### Table of crystals that contain nitrogen with effective electron mass, formation energy and band gap

The table lists effective electron mass, formation energy and band gap for 12 crystals that contain nitrogen. I calculated all values with rev-vdW-DF2 in CP2K 2026.2.

```
crystal	structure	electron mass (mₑ)	formation energy (eV/atom)	band gap (eV)
Sn3N4	I-43d	0.208	0.31	0.40
ScInN2	Amm2	0.376	-0.96	0.81
SiGe3Sn2N8	Pm	0.215	-0.01	1.22
ScGaN2	R-3m	0.520	-1.15	1.50
AlGaInN3	P2_1	0.176	-0.74	1.53
Al2Ga3InN6	P31m	0.194	-0.84	1.92
SiGe5N8	I-4	0.236	-0.24	1.92
SrCaBrN	P2/m	0.264	-1.59	2.03
Zn3WN4	Pmn2_1	0.823	-0.43	2.44
CaCd2C3N6	C2/m	0.714	-0.33	2.49
ZrSi5N8	I-4	1.011	-1.10	3.28
HfSi5N8	I-4	0.784	-1.15	3.42
```

The effective electron mass and the band gap tend to rise together in this table. Compare ScInN2 and Al2Ga3InN6. The effective electron mass of ScInN2 is larger (0.376 mₑ against 0.194 mₑ), but its band gap, 0.81 eV, is smaller than that of Al2Ga3InN6, 1.92 eV. The effective electron mass is largest for ZrSi5N8, with 1.011 mₑ, and smallest for AlGaInN3, with 0.176 mₑ.